**Values of Fermi velocity and density of states near the Fermi level in a set of crystals with the zinc-blende structure**

We calculated the Fermi velocity and density of states near the Fermi level of 19 crystals with the zinc-blende structure with PBE, using Elk, and list them in the following table. The geometries come from a prior relaxation with PBEsol. The listed mean atomic mass derives from composition alone, not from the calculations.

| crystal | mean atomic mass (u) | mean Fermi velocity (×10⁵ m/s) | DOS within 0.2 eV of the Fermi level (states/eV per atom) |
|---|---|---|---|
| PdSi | 67.3 | 9.815 | 0.4 |
| PtGe | 133.9 | 9.418 | 0.4 |
| GePb | 139.9 | 8.111 | 0.2 |
| GaGe | 71.2 | 7.636 | 0.6 |
| GaSi | 48.9 | 7.635 | 0.6 |
| HfN | 96.2 | 7.490 | 0.3 |
| TaC | 96.5 | 7.002 | 0.4 |
| NbC | 52.5 | 5.417 | 0.5 |
| CoN | 36.5 | 4.991 | 0.7 |
| NiN | 36.4 | 4.917 | 0.9 |
| WN | 98.9 | 4.881 | 0.9 |
| ZrAs | 83.1 | 4.374 | 0.7 |
| YO | 52.5 | 3.926 | 0.8 |
| MoN | 55.0 | 3.858 | 1.0 |
| TaGe | 126.8 | 3.828 | 0.8 |
| MoC | 54.0 | 3.736 | 0.6 |
| TaAs | 127.9 | 2.903 | 1.1 |
| CuO | 39.8 | 2.813 | 1.2 |
| NiO | 37.3 | 2.481 | 0.9 |

A higher density of states near the Fermi level mostly goes with a lower Fermi velocity, though not in every case. NiN runs against this trend: its density of states near the Fermi level is higher than that of MoC (0.9 states/eV per atom against 0.6 states/eV per atom), yet its Fermi velocity is higher (4.917 ×10⁵ m/s against 3.736 ×10⁵ m/s). The Fermi velocity is highest for PdSi, at 9.815 ×10⁵ m/s, and lowest for NiO, at 2.481 ×10⁵ m/s. Averaged over the 3 crystals that contain oxygen, the Fermi velocity is 3.073 ×10⁵ m/s, against 6.001 ×10⁵ m/s for the rest.